This table collects calculated values for 9 crystals of space group R3. The properties shown are density and minimum direct gap, and every value comes from PBEsol calculations in VASP 6.6.1.

```
crystal       density (g/cm³)  minimum direct gap (eV)
Zn3SeS2                   4.6                    1.731
Zn2Ge2N3Cl3               4.9                    1.316
ZnCdSi2O6                 5.6                    3.130
Li4TaV2BiO12              5.8                    1.527
YScIn2O6                  5.9                    2.924
Li2BiAsO6                 5.9                    1.779
InNi2PO6                  6.2                    1.043
HfCd2GeO6                 8.3                    2.070
HfZn2PbO6                 8.6                    1.506
```

Among these crystals, the density is highest for HfZn2PbO6, where it reaches 8.6 g/cm³. It is lowest for Zn3SeS2, at 4.6 g/cm³. If we compare the density with the minimum direct gap, no clear pattern appears. Knowing one of them here does not tell us much about the other. It is instructive to compare Li4TaV2BiO12 with YScIn2O6. Their density is almost the same (5.8 g/cm³ and 5.9 g/cm³), yet the minimum direct gap is 1.527 eV for Li4TaV2BiO12 and 2.924 eV for YScIn2O6.